# Selenium vacancies in crystals that contain selenium: maximum shift of a host atom, outward shift of the neighbours, maximum gap near the Fermi level and defect formation energy

This table gives the maximum shift of a host atom, outward shift of the neighbours, maximum gap near the Fermi level and defect formation energy of 10 selenium vacancies in crystals that contain selenium. The values come from PBE+D3(BJ) calculations run in the unnamed plane-wave code.

```
crystal     crystal structure                                                                                defect  max. shift of a host atom (Å)  mean outward shift of neighbours (Å)  max. gap near the Fermi level (eV)  defect formation energy (eV)
InSe                      R3m                                            Se vacancy (site 2 of 2), cell of 27 atoms                            0.4                                -0.333                                0.59                           2.2
WSe2                 P6_3/mmc                                                          Se vacancy, cell of 23 atoms                            0.1                                -0.077                                0.53                           3.2
In2SeS                     Cm                                            Se vacancy (site 2 of 4), cell of 31 atoms                            0.4                                -0.303                                0.51                           2.2
Ga8Se5S3                 P3m1                                            Se vacancy (site 5 of 5), cell of 47 atoms                            0.4                                -0.369                                0.49                           2.6
In6Se5S                    Cm                                            Se vacancy (site 1 of 5), cell of 35 atoms                            0.4                                -0.315                                0.47                           2.2
WMoSeS3                  P3m1                                                          Se vacancy, cell of 23 atoms                            0.1                                -0.063                                0.46                           2.8
GaIn3Se2S2               P3m1  Se vacancy (site 2 of 2), +1.5% biaxial strain in the (0001) plane, cell of 31 atoms                            0.3                                -0.263                                0.39                           2.2
Bi2Se3                   Pnma                                            Se vacancy (site 2 of 3), cell of 39 atoms                            0.3                                -0.096                                0.36                           1.1
MoSeS                   P-6m2                                                          Se vacancy, cell of 23 atoms                            0.1                                -0.049                                0.34                           2.9
HfSn2Se2S4               P3m1                                           Se vacancy (next to 3 Sn), cell of 35 atoms                            0.6                                -0.012                                0.33                           1.4
```

The Se vacancy in InSe has the largest maximum gap near the Fermi level, with 0.59 eV. The Se vacancy in HfSn2Se2S4 has the smallest, with 0.33 eV. A larger outward shift of the neighbours tends to go with a smaller maximum gap near the Fermi level. The rule does not hold for every pair. Against the trend, the maximum gap near the Fermi level of the Se vacancy in WSe2 is larger than that of the Se vacancy in In6Se5S, at 0.53 eV against 0.47 eV. This holds although the outward shift of the neighbours of the Se vacancy in WSe2 is larger, at -0.077 Å against -0.315 Å.

Each defect is neutral. Its energy is computed for atoms exchanged with the pure elements.